Below are 13 crystals of space group C2/m with their densities of states near the Fermi level. The values come from PBEsol calculations run in Quantum ESPRESSO. The mean atomic mass is not a calculated result. It follows from the chemical formula.

| crystal | DOS within 0.2 eV of the Fermi level (states/eV per atom) | mean atomic mass (u) |
|---|---|---|
| Mn4FeNiB4 | 0.90 | 38 |
| Al4Co3 | 0.89 | 41 |
| Fe2CoNi3Pd2 | 0.74 | 70 |
| TiNi4W | 0.61 | 78 |
| SrCaNi4As4 | 0.51 | 66 |
| Nb2W5 | 0.42 | 158 |
| Li2VCoS4 | 0.40 | 31 |
| Ni3Sn4 | 0.40 | 93 |
| Ti4CN3 | 0.36 | 31 |
| Ag2Pd | 0.31 | 107 |
| Pt4SiGe | 0.25 | 147 |
| AlCu | 0.20 | 45 |
| Li4MgPbO4 | 0.13 | 32 |

Among these crystals, Mn4FeNiB4 has the highest density of states near the Fermi level (0.90 states/eV per atom) and Li4MgPbO4 the lowest density of states near the Fermi level (0.13 states/eV per atom). Knowing the mean atomic mass of a crystal here says little about its density of states near the Fermi level. Taken as a group, the 3 crystals that contain cobalt have a mean density of states near the Fermi level of 0.68 states/eV per atom. The remaining crystals have a mean of 0.41 states/eV per atom.